For each of 15 crystals of the WC type, the table gives density and lattice parameter a. These are PET-MAD-S 1.6 results obtained with UPET 0.3.1.

| crystal | density (g/cm³) | a (Å) |
|---|---|---|
| TaCu | 13.35 | 2.787 |
| HfC | 12.14 | 3.220 |
| PbC | 10.70 | 3.495 |
| TiTa | 10.61 | 2.926 |
| AgSb | 8.34 | 3.451 |
| TiRu | 8.22 | 2.997 |
| MgRu | 6.92 | 2.811 |
| TiCo | 6.78 | 2.779 |
| ZrC | 6.27 | 3.267 |
| YN | 5.81 | 3.342 |
| VC | 5.78 | 2.782 |
| AlIn | 5.62 | 3.084 |
| YZr | 5.47 | 3.432 |
| TiS | 4.46 | 3.255 |
| MgZn | 4.14 | 3.053 |

The lattice parameter a of PbC, 3.495 Å, is the largest in the table. That of TiCo, 2.779 Å, is the smallest. In this table, lattice parameter a does not follow density in any clear way.